**Band gap and effective electron mass for a set of crystals of space group I-4m2**

The table below gives the band gap and effective electron mass of 8 crystals of space group I-4m2, calculated with r2SCAN in VASP. All structures had first been relaxed with PBE, and the calculations were made on those. The column for mean atomic mass requires no calculation, since it follows from the formula.

| crystal | band gap (eV) | mean atomic mass (u) | electron mass (mₑ) |
|---|---|---|---|
| ScTaSi2O8 | 4.0 | 34.17 | 1.9 |
| Zn4PbS5 | 1.5 | 62.90 | 0.8 |
| LaScAs2O8 | 3.9 | 38.48 | 0.6 |
| HfGe2SnO8 | 2.7 | 47.54 | 0.3 |
| Si4SnC5 | 1.4 | 29.11 | 0.3 |
| Al2GaP2N | 0.7 | 33.27 | 0.2 |
| Si3GePb4C8 | 1.0 | 67.61 | 0.1 |
| Zn4CdSe5 | 1.5 | 76.88 | 0.1 |

- The band gap ranges from 0.7 eV for Al2GaP2N to 4.0 eV for ScTaSi2O8.
- There is a general tendency for the band gap to be larger where the effective electron mass is larger.
- This does not hold for Zn4PbS5 and HfGe2SnO8. The effective electron mass of Zn4PbS5 is larger, at 0.8 mₑ against 0.3 mₑ, but its band gap is smaller, at 1.5 eV against 2.7 eV.
- Of the crystals in the table, 3 contain oxygen. Their mean band gap is 3.5 eV, while that of the others is 1.2 eV.